Calculated electron affinity and mean nearest-neighbour distance of sheets that contain sulfur

This table gives the electron affinity and mean nearest-neighbour distance for 19 sheets that contain sulfur. The values come from calculations with PBE, done in GPAW.

```
crystal       electron affinity (eV)  mean nearest-neighbour distance (Å)
Bi2Sb2Te4SeS                   4.455                                 2.92
Sn2Se3S                        5.293                                 2.68
Hf6TeSe10S                     4.968                                 2.67
P2Te2S                         3.828                                 2.66
Pb2SO                          2.896                                 2.62
Hf2SeS3                        5.101                                 2.58
HfSn2S6                        5.630                                 2.57
HfSnS4                         6.253                                 2.56
Hf2SnSeS5                      5.509                                 2.56
CuInS2                         4.556                                 2.51
Ge4Se3S                        3.380                                 2.49
Ga3Te2S                        3.752                                 2.49
Ga6Te2Se3S                     4.016                                 2.49
ZrPtS4                         5.269                                 2.46
Nb2WMoS8                       5.828                                 2.44
Ga2S3                          6.029                                 2.43
ReMoS4                         4.376                                 2.40
Ga3SeS2                        3.825                                 2.39
As2SeS2                        3.733                                 2.32
```

The mean nearest-neighbour distance ranges from 2.32 Å for As2SeS2 to 2.92 Å for Bi2Sb2Te4SeS. No clear link between the mean nearest-neighbour distance and the electron affinity can be seen here. The mean nearest-neighbour distance is almost equal for Sn2Se3S (2.68 Å) and P2Te2S (2.66 Å). The electron affinity, however, is 5.293 eV for Sn2Se3S and 3.828 eV for P2Te2S.